Below are r2SCAN values of lattice parameter c, lattice parameter b and minimum optical phonon frequency for 12 crystals of space group Amm2 that contain phosphorus, obtained with VASP 6.6.1.

| crystal | c (Å) | b (Å) | min. optical phonon at Γ (cm⁻¹) |
|---|---|---|---|
| B4PN3 | 7.80 | 5.5249 | 301 |
| Al4PN3 | 9.27 | 6.6335 | 162 |
| AlB3P4 | 9.70 | 6.8116 | 129 |
| Ga4As3P | 11.22 | 7.9366 | 63 |
| AlGa3SbP3 | 11.29 | 7.9778 | 38 |
| Al4BiP3 | 11.38 | 8.0487 | 50 |
| AlGa3Sb2P2 | 11.64 | 8.1929 | -36 |
| GaIn3P4 | 11.60 | 8.1933 | 56 |
| AlIn3SbP3 | 11.94 | 8.4021 | 52 |
| In4AsP3 | 11.89 | 8.4274 | 48 |
| In4SbP3 | 12.15 | 8.5949 | 42 |
| AlIn3Sb2P2 | 12.27 | 8.6161 | 41 |

The minimum optical phonon frequency ranges from -36 cm⁻¹ for AlGa3Sb2P2 to 301 cm⁻¹ for B4PN3. Where the lattice parameter c is larger, the minimum optical phonon frequency is usually lower. AlIn3SbP3 and AlGa3SbP3 run against this trend. The lattice parameter c of AlIn3SbP3 is larger (11.94 Å against 11.29 Å), but its minimum optical phonon frequency is higher (52 cm⁻¹ against 38 cm⁻¹). A further exception is In4SbP3: its lattice parameter c is larger than that of AlGa3Sb2P2 (12.15 Å vs. 11.64 Å), yet its minimum optical phonon frequency is higher (42 cm⁻¹ vs. -36 cm⁻¹). Averaged over the 5 crystals that contain antimony, the minimum optical phonon frequency is 27 cm⁻¹. The remaining crystals average 116 cm⁻¹. Where the phonon table shows a negative frequency, the mode is imaginary and the structure is unstable in this form.